**Crystals of three elements and their calculated band gap and birefringence**

The table lists the band gap and birefringence of 12 crystals of three elements, as calculated with PBE in VASP. The structures entering these calculations were taken from an earlier relaxation with PBEsol.

| crystal | structure | band gap (eV) | birefringence, extraordinary less ordinary index |
|---|---|---|---|
| K2PdH4 | I4/mmm | 2.719 | −0.0598 |
| YInO3 | R3c | 2.751 | −0.0549 |
| Na2PdH4 | I4/mmm | 2.241 | −0.0288 |
| Na2BrCl | P4/mmm | 4.609 | −0.0030 |
| TiNiSi | half-Heusler | 0.765 | 0.0000 |
| KMgF3 | cubic perovskite | 7.308 | 0.0000 |
| TaCu3Te4 | P-43m | 1.056 | 0.0000 |
| NaLiCl2 | P4/mmm | 5.650 | 0.0000 |
| Cu4SeO | P-43m | 1.163 | 0.0000 |
| BaSrF4 | P4/nmm | 6.818 | 0.0023 |
| Hf3Si3N8 | P-6 | 2.338 | 0.0680 |
| SiSnC2 | P3m1 | 1.650 | 0.1480 |

Of all crystals listed, SiSnC2 has the highest birefringence (0.1480), while K2PdH4 has the lowest (-0.0598). No clear connection between the band gap and the birefringence can be seen among these crystals. Separating the 3 crystals that contain silicon from the rest gives a mean birefringence of 0.0720 for the former and -0.0160 for the latter.